Density of states near the Fermi level and distance to the site's neighbours of point defects in crystals that contain molybdenum

This table holds 8 point defects in crystals that contain molybdenum. The density of states near the Fermi level and distance to the site's neighbours shown for each were calculated with PBE in GPAW.

| crystal | crystal structure | defect | DOS within 0.4 eV of the Fermi level (states/eV per atom) | mean distance to neighbours (Å) |
|---|---|---|---|---|
| AlMo3 | Pm-3n | 25% Mn | 0.642 | 2.7597 |
| ReWMo2S8 | – | 16.7% Nb, sheet | 0.172 | 2.4546 |
| Mo | bcc | 6.25% Pb | 0.671 | 2.8335 |
| W3MoSi8 | Pmmm | Al-doped, cell of 24 atoms | 0.180 | 2.6510 |
| MoP | WC type | 25% S | 0.418 | 2.4619 |
| MoGe2 | I4/mmm | Ga-doped, cell of 27 atoms | 0.281 | 2.7477 |
| Al5CuMo2 | P4/mmm | 12.5% V | 0.247 | 2.6890 |
| MoSiGe | I4mm | W-doped, cell of 27 atoms | 0.195 | 2.6801 |

On the whole, density of states near the Fermi level rises with distance to the site's neighbours in this table, though not in every case. Among the exceptions I count Al5CuMo2 with 12.5% V and MoP with 25% S. Here the crystal with the larger distance to the site's neighbours, Al5CuMo2 with 12.5% V (2.6890 Å against 2.4619 Å), has the lower density of states near the Fermi level (0.247 states/eV per atom against 0.418 states/eV per atom).